Computed band gaps for crystals of three elements

For 15 crystals of three elements, the table gives the band gaps as calculated with PBEsol+U in Quantum ESPRESSO. All crystal structures were relaxed beforehand with r2SCAN. The column of mean atomic mass comes from the formula, not from the calculations.

```
crystal           band gap (eV)  mean atomic mass (u)
MnCdTe2 (R3m)              0.63                   106
HfZnO3 (R-3)               4.08                    58
HfTiO4 (Pmmm)              2.19                    48
Rb2SnF6 (Fm-3m)            5.59                    45
TiSnO4 (I-4m2)             2.71                    38
Rb2VF6 (Fm-3m)             0.00                    37
ZnGeO3 (Pnma)              2.18                    37
SnSiO4 (Pmn2_1)            2.06                    35
ZrTiO4 (Pmmm)              2.20                    34
NbVO5 (Cc)                 2.09                    32
Mg3CdO4 (P-4m2)            1.68                    31
ZrSiO4 (Pmn2_1)            2.48                    31
Ti2GeO6 (C222)             3.97                    29
Na2CuF4 (P2_1/c)           3.04                    27
TiSiO4 (Pmn2_1)            1.93                    23
```

For these crystals, mean atomic mass and band gap are not clearly related. The band gap ranges from 0.00 eV for Rb2VF6 to 5.59 eV for Rb2SnF6. The mean band gap is 3.45 eV for the 3 crystals that contain tin and 2.21 eV for the others.